Table: mean nearest-neighbour distance and maximum atomic spin moment of films with (0001) faces

For 6 films with (0001) faces, the mean nearest-neighbour distance and maximum atomic spin moment were calculated with PBE using VASP. The results are tabulated below.

```json
[
  {"crystal": "Fe2Co5(0001)", "crystal structure": "–", "film": "14 Å, Fe at the surface", "mean nearest-neighbour distance (Å)": 2.47, "max. spin moment of an atom (μB)": 2.547},
  {"crystal": "Mg3Ni2O5(0001)", "crystal structure": "–", "film": "11 Å, Ni at the surface", "mean nearest-neighbour distance (Å)": 2.03, "max. spin moment of an atom (μB)": 1.527},
  {"crystal": "Eu2O3(0001)", "crystal structure": "P-3m1", "film": "11.9 Å", "mean nearest-neighbour distance (Å)": 2.34, "max. spin moment of an atom (μB)": 6.089},
  {"crystal": "Co3Ir(0001)", "crystal structure": "P6_3/mmc", "film": "8.2 Å", "mean nearest-neighbour distance (Å)": 2.48, "max. spin moment of an atom (μB)": 1.722},
  {"crystal": "Fe4Co(0001)", "crystal structure": "R-3m", "film": "4.1 Å", "mean nearest-neighbour distance (Å)": 2.30, "max. spin moment of an atom (μB)": 2.890},
  {"crystal": "ZrFe(0001)", "crystal structure": "–", "film": "8 Å, Fe at the surface", "mean nearest-neighbour distance (Å)": 2.58, "max. spin moment of an atom (μB)": 2.527}
]
```

Comparing the maximum atomic spin moment with the mean nearest-neighbour distance gave no clear pattern for this set. Of the crystals in the table, Eu2O3(0001) had the largest maximum atomic spin moment (6.089 μB) and Mg3Ni2O5(0001) the smallest maximum atomic spin moment (1.527 μB).